For 19 point defects in crystals that contain vanadium, the table gives the maximum shift of a host atom and defect formation energy as calculated with PET-MAD-S 1.6 in UPET.

| crystal | crystal structure | defect | max. shift of a host atom (Å) | defect formation energy (eV) |
|---|---|---|---|---|
| VInC2 | R3m | F interstitial, cell of 29 atoms | 0.286 | −1.06 |
| Hf2V2SiGe | P4mm | Si-on-Ge antisite, cell of 24 atoms | 0.026 | −0.27 |
| VAlC2 | P3m1 | Al-on-V antisite (5-fold site), cell of 32 atoms | 0.155 | 1.35 |
| VW4Si7Ge3 | Cm | Si vacancy (site 6 of 7), cell of 29 atoms | 0.218 | 1.99 |
| NbVC | P3m1 | C vacancy, cell of 26 atoms | 0.147 | 2.49 |
| Ta2V | I4/mmm | V vacancy, cell of 26 atoms | 0.076 | 2.50 |
| TiVC2 | R-3m | C interstitial, cell of 29 atoms | 1.617 | 2.70 |
| ScVB4 | Pmmm | B vacancy (site 1 of 2), cell of 23 atoms | 0.083 | 2.85 |
| V3Ge | Pm-3n | Ge vacancy, cell of 31 atoms | 0.038 | 2.92 |
| V5Mo | P-3m1 | Mo vacancy, cell of 35 atoms | 0.080 | 2.99 |
| VSiC2 | P3m1 | Si-on-C antisite (next to 4 V), cell of 32 atoms | 0.871 | 3.20 |
| V2AlC | P6_3/mmc | V vacancy, cell of 31 atoms | 0.061 | 3.54 |
| V2C | CdI2 type | V vacancy, +2.25% biaxial strain in the (0001) plane, cell of 26 atoms | 0.073 | 3.69 |
| V4W3 | I4/mmm | V vacancy (site 2 of 2), cell of 34 atoms | 0.049 | 3.77 |
| TaVC2 | P4/mmm | V vacancy, cell of 31 atoms | 0.115 | 3.80 |
| V | bcc | V interstitial, cell of 33 atoms | 0.508 | 3.99 |
| Ta2VC3 | P-3m1 | Ta vacancy, cell of 23 atoms | 0.123 | 4.37 |
| TaNb2VC3 | R3m | Ta vacancy, cell of 27 atoms | 0.113 | 5.04 |
| TiVRuC | P-3m1 | Ti vacancy, cell of 31 atoms | 0.092 | 5.15 |

In this table, the maximum shift of a host atom and the defect formation energy are not related in any clear way. A mean defect formation energy of 1.55 eV is found for the 3 crystals that contain germanium, compared with 3.15 eV for the rest.

Each defect is neutral, and its energy is stated for exchange of atoms with the pure elements.